This table holds the volume per atom and density of 6 crystals of space group Fm-3m. The numbers come from PBEsol+D4 calculations run in VASP. The mean atomic mass is taken from the formula. It is not a result of the calculations.

```
crystal	volume per atom (Å³)	density (g/cm³)	mean atomic mass (u)
Ti3Al	16.0	4.4	43
K3Ge	36.8	2.1	47
Cs2InAgCl6	27.3	4.3	70
TiPd3	14.6	10.5	92
Cs2AgBiBr6	34.2	5.2	106
SnTe3	26.4	7.9	125
```

As a rule, a larger volume per atom comes with a lower density. There may be exceptions. Compare Cs2AgBiBr6 (volume per atom 34.2 Å³, density 5.2 g/cm³) with Ti3Al (volume per atom 16.0 Å³, density 4.4 g/cm³). Cs2AgBiBr6 has the larger volume per atom, yet the higher density. Cs2AgBiBr6 has the larger volume per atom, but it is still the denser crystal. The reason is its heavier atoms. Their mean mass is 106 u, against 43 u for Ti3Al. Density is mean atomic mass over volume per atom. The volume per atom is largest for K3Ge (36.8 Å³) and smallest for TiPd3 (14.6 Å³).